## Results for cobalt-doped crystals: distance to the site's neighbours, change in volume per atom and substitution energy

This table covers 17 cobalt-doped crystals. For each it gives distance to the site's neighbours, change in volume per atom and substitution energy, as calculated with PBE using VASP 6.6.1.

```
crystal   crystal structure                                                             defect  mean distance to neighbours (Å)  change in volume (%)  substitution energy (eV)
Si5C                   P3m1                                         Co-doped, cell of 24 atoms                            2.174                -3.834                     0.624
TiPtGe         half-Heusler                                         Co-doped, cell of 24 atoms                            2.468                -1.897                     1.079
Sc3GaN4                R-3m                                         Co-doped, cell of 32 atoms                            2.120                -1.502                     0.740
PdPt3Si4                 Pm                                         Co-doped, cell of 32 atoms                            2.604                -1.484                    -0.084
PtSi                   Pnma                                         Co-doped, cell of 32 atoms                            2.599                -1.471                     0.109
MnSe              NiAs type                                         Co-doped, cell of 36 atoms                            2.627                -1.412                     1.098
HfPtSi                 Pnma                                         Co-doped, cell of 24 atoms                            2.397                -1.292                     0.792
Si7Ge                   R3m                                         Co-doped, cell of 32 atoms                            2.248                -1.177                     1.413
Pd2Ir             CdI2 type                                         Co-doped, cell of 27 atoms                            2.731                -0.622                    -0.023
Ru                      hcp                                         Co-doped, cell of 36 atoms                            2.672                -0.581                     0.362
HfNi2           cubic Laves                                         Co-doped, cell of 24 atoms                            2.447                -0.221                     0.163
Fe                   I4/mmm                                         Co-doped, cell of 32 atoms                            2.479                -0.136                     0.171
RbCuTe               P4/nmm  Co-doped, +1% biaxial strain in the (001) plane, cell of 24 atoms                            2.721                -0.057                     1.258
FeS2                   Pa-3                                         Co-doped, cell of 24 atoms                            2.276                 0.110                     0.530
Ni5Te8                P-3m1                                         Co-doped, cell of 26 atoms                            2.622                 0.407                    -0.020
CuAg3Cl4              P-43m                                         Co-doped, cell of 32 atoms                            2.316                 0.508                     1.213
LiRhO2                Fd-3m                                         Co-doped, cell of 32 atoms                            2.166                 0.806                     4.267
```

At 0.806 %, the change in volume per atom of Co-doped LiRhO2 is the largest here. The change in volume per atom of Co-doped Si5C, -3.834 %, is the smallest. No clear link between substitution energy and change in volume per atom appears in these data. Of these crystals, 5 contain silicon. Their mean change in volume per atom is -1.852 %, against -0.383 % for the others. Each defect is neutral. Its energy assumes atoms are exchanged with the pure elements.